# Crystals that contain gallium: minimum optical phonon frequency, mean nearest-neighbour distance and c-axis lattice thermal conductivity at 300 K

The following table contains minimum optical phonon frequency, mean nearest-neighbour distance and c-axis lattice thermal conductivity at 300 K for 6 crystals that contain gallium. The values were calculated with Quantum ESPRESSO at the PBEsol level.

| crystal | min. optical phonon at Γ (cm⁻¹) | mean nearest-neighbour distance (Å) | c-axis lattice thermal conductivity at 300 K (W/(m K)) |
|---|---|---|---|
| GaInN2 (R-3m) | 127.34 | 2.19 | 5 |
| Al2GaN3 (I4/mmm) | 203.54 | 2.03 | 19 |
| Ga3P2N (I-4m2) | 88.97 | 2.19 | 26 |
| GaCuO2 (P6_3/mmc) | 51.55 | 1.88 | 39 |
| GaAlN2 (P-4m2) | 251.64 | 1.91 | 69 |
| Al2GaN3 (P3m1) | 145.23 | 1.90 | 79 |

No systematic connection is found between the c-axis lattice thermal conductivity at 300 K and the minimum optical phonon frequency of the crystals listed. The 3 crystals that contain aluminium have a mean minimum optical phonon frequency of 200.14 cm⁻¹, the others one of 89.29 cm⁻¹. Of all entries, the minimum optical phonon frequency is highest for GaAlN2 (251.64 cm⁻¹) and lowest for GaCuO2 (51.55 cm⁻¹).